Work function and density of states near the Fermi level for a set of films that contain silicon

This table contains 18 films that contain silicon and their work function and density of states near the Fermi level, each calculated with PBE+rVV10L in VASP 6.6.1. All structures were relaxed with PBEsol before these calculations.

```
crystal        crystal structure                     film  work function (eV)  DOS within 0.2 eV of the Fermi level (states/eV per atom)
TiTaSi(001)                    –   7 Å, Ta at the surface                4.74                                                       1.13
CaSi(001)                   Cmcm                    5.8 Å                3.56                                                       1.09
ZrCuSiP(100)              P4/nmm                    5.3 Å                4.69                                                       0.70
ZrTiSi2(010)              Pmn2_1                    6.7 Å                2.79                                                       0.58
TiPdSi2(010)              Pmn2_1                   17.2 Å                4.69                                                       0.51
TiPtSi2(010)              Pmn2_1                   16.4 Å                4.18                                                       0.50
NiPtSi2(010)              Pmc2_1                   17.4 Å                4.75                                                       0.42
SiC(10-10)             NiAs type                    9.9 Å                6.06                                                       0.41
WSiC2(11-20)                 R3m                    9.3 Å                4.71                                                       0.40
NiSi(001)                      –  14 Å, Ni at the surface                4.50                                                       0.40
Pd2SiGe(010)              Pmc2_1                   18.5 Å                4.36                                                       0.39
NiPdSi2(100)              Pmn2_1                   10.2 Å                4.77                                                       0.38
PtSi(010)                   Pnma                    7.2 Å                4.94                                                       0.38
Ni4PdSi5(001)                  –  14 Å, Pd at the surface                4.63                                                       0.33
Ni4PtSi5(001)                  –  14 Å, Pt at the surface                4.72                                                       0.33
Si2GeC(11-20)                R3m                   10.0 Å                4.47                                                       0.32
CoNi4Si5(001)                  –  14 Å, Co at the surface                4.59                                                       0.31
CoNiSi4(101)              P4/mmm                    9.2 Å                5.10                                                       0.22
```

SiC(10-10) shows the largest work function, 6.06 eV, while ZrTiSi2(010) shows the smallest work function, 2.79 eV. The density of states near the Fermi level and the work function show no clear relation in this table.